**Computed mean nearest-neighbour distance and surface energy of films that contain gallium**

Listed here are 15 films that contain gallium together with their mean nearest-neighbour distance and surface energy. The calculations used PET-OMat-S+D3(BJ) as implemented in UPET 0.3.1.

| crystal | crystal structure | film | mean nearest-neighbour distance (Å) | surface energy (J/m²) |
|---|---|---|---|---|
| GaAlSb2(11-20) | R3m | 8.8 Å | 2.6609 | 0.7 |
| GaSb(11-20) | wurtzite | 8.6 Å | 2.6542 | 0.6 |
| GaIn2SbAs2(010) | Cm | 4.3 Å | 2.5408 | 0.5 |
| AlGaIn3As5(010) | Cm | 4.2 Å | 2.4902 | 0.6 |
| Al2GaSbAs2(11-20) | P3m1 | 6.2 Å | 2.4897 | 0.8 |
| GaAs(110) | zinc blende | 22.4 Å | 2.4557 | 0.8 |
| GaInAsP(010) | Cm | 4.1 Å | 2.3989 | 0.6 |
| GaP(110) | zinc blende | 11.7 Å | 2.3423 | 1.0 |
| Ga3AsP2(11-20) | P3m1 | 3.9 Å | 2.3334 | 0.8 |
| AgGaS2(110) | I-42d | 7.9 Å | 2.3065 | 0.6 |
| AlGa3S6(010) | Cm | 3.7 Å | 2.2309 | 0.5 |
| ScGaInN3(11-20) | P3m1 | 6.3 Å | 2.0461 | 2.1 |
| GaBiO3(001) | Pcca | 5.0 Å | 2.0446 | 1.1 |
| NbGaO4(010) | Cmmm | 6.7 Å | 1.9461 | 0.4 |
| AlGaO3(100) | C2/m | 11.8 Å | 1.8143 | 0.7 |

- GaAlSb2(11-20) and AlGaO3(100) mark the two ends of the range in mean nearest-neighbour distance, with 2.6609 Å and 1.8143 Å.
- No clear trend links mean nearest-neighbour distance to surface energy in this set.
- The mean nearest-neighbour distance barely separates ScGaInN3(11-20) (2.0461 Å) from GaBiO3(001) (2.0446 Å), whereas the surface energy does: 2.1 J/m² against 1.1 J/m².